**Electron affinity, minimum direct gap, ionisation energy and surface energy relative to the bulk and H2: results for films with (11-20) faces that contain tin**

We ran PBEsol calculations in SIESTA for 8 films with (11-20) faces that contain tin. The table shows the resulting electron affinity, minimum direct gap, ionisation energy and surface energy relative to the bulk and H2.

```
crystal          crystal structure             film  electron affinity (eV)  minimum direct gap (eV)  ionisation energy (eV)  surface energy against bulk and H2 (J/m²)
Ge2Sn(11-20)                 P-3m1  8.4 Å, H-capped                    3.63                     0.87                    4.43                                       0.27
Ge3Sn(11-20)                   R3m  6.3 Å, H-capped                    3.42                     1.48                    4.56                                       0.24
SiSn(11-20)               wurtzite  8.5 Å, H-capped                    3.20                     1.75                    4.73                                       0.23
Si2Ge3Sn(11-20)               P3m1  4.1 Å, H-capped                    2.83                     2.14                    4.90                                       0.17
SiGe2Sn(11-20)                 R3m  8.2 Å, H-capped                    3.35                     1.22                    4.45                                       0.15
Si3Ge2Sn(11-20)               P3m1  8.0 Å, H-capped                    3.38                     1.12                    4.50                                       0.08
SiGeSn2(11-20)                P3m1  8.6 Å, H-capped                    3.51                     1.07                    4.49                                       0.06
SnC(11-20)                wurtzite  3.5 Å, H-capped                    1.65                     4.12                    5.43                                      -0.32
```

Of all crystals here, SnC(11-20) has the highest ionisation energy (5.43 eV) and Ge2Sn(11-20) the lowest ionisation energy (4.43 eV). A larger minimum direct gap tends to go with a higher ionisation energy. SiGe2Sn(11-20) is an exception. Its minimum direct gap is larger than that of Si3Ge2Sn(11-20) (1.22 eV against 1.12 eV), but its ionisation energy is lower (4.45 eV against 4.50 eV).